# Crystals that contain lead: formation energy, minimum direct gap and mean nearest-neighbour distance

This record gives calculated formation energy, minimum direct gap and mean nearest-neighbour distance for 14 crystals that contain lead. The calculations were run in SIESTA with AM05. The mean atomic mass listed was obtained from the formula of each crystal.

| crystal | structure | mean atomic mass (u) | formation energy (eV/atom) | minimum direct gap (eV) | mean nearest-neighbour distance (Å) |
|---|---|---|---|---|---|
| LaNbPb2O6 | C2/m | 74 | -2.273 | 1.95 | 2.14 |
| LaTa3Pb3O12 | R3m | 79 | -2.479 | 2.99 | 2.07 |
| Mg3PbSe2S2 | Cmmm | 63 | -1.104 | 2.19 | 2.71 |
| Rb2CdPbCl6 | P4/mmm | 70 | -1.507 | 2.52 | 2.87 |
| Rb2CdPbF6 | P4/mmm | 60 | -2.467 | 3.56 | 2.45 |
| SrTi2PbO6 | P4/mmm | 49 | -2.823 | 2.01 | 2.12 |
| K2PbO2 | Immm | 63 | -1.049 | 0.20 | 2.55 |
| TiSnPb2O6 | I4mm | 68 | -1.867 | 2.49 | 2.09 |
| Sr2HfPbO6 | I4/m | 66 | -2.599 | 2.04 | 2.18 |
| CdPbSeS | R3m | 108 | -0.543 | 0.93 | 2.83 |
| AgPbI3 | Cmcm | 139 | -0.614 | 1.81 | 3.09 |
| BaTi2PbO6 | Amm2 | 54 | -2.841 | 2.48 | 2.04 |
| BaTi2PbO6 | P4/mmm | 54 | -2.802 | 1.94 | 2.14 |
| Pb4IBr7 | Cm | 126 | -0.976 | 2.65 | 3.06 |

The mean nearest-neighbour distance ranged from 2.04 Å for BaTi2PbO6 (Amm2) to 3.09 Å for AgPbI3. In most cases, the crystals with the larger mean nearest-neighbour distance also showed the higher formation energy. Against the tendency, Sr2HfPbO6 shows a larger mean nearest-neighbour distance than TiSnPb2O6 (2.18 Å vs. 2.09 Å), while its formation energy is lower (-2.599 eV/atom vs. -1.867 eV/atom). Comparing Rb2CdPbCl6 with K2PbO2 gave one more exception. For Rb2CdPbCl6, the mean nearest-neighbour distance was larger (2.87 Å as opposed to 2.55 Å), whereas the formation energy was lower (-1.507 eV/atom as opposed to -1.049 eV/atom).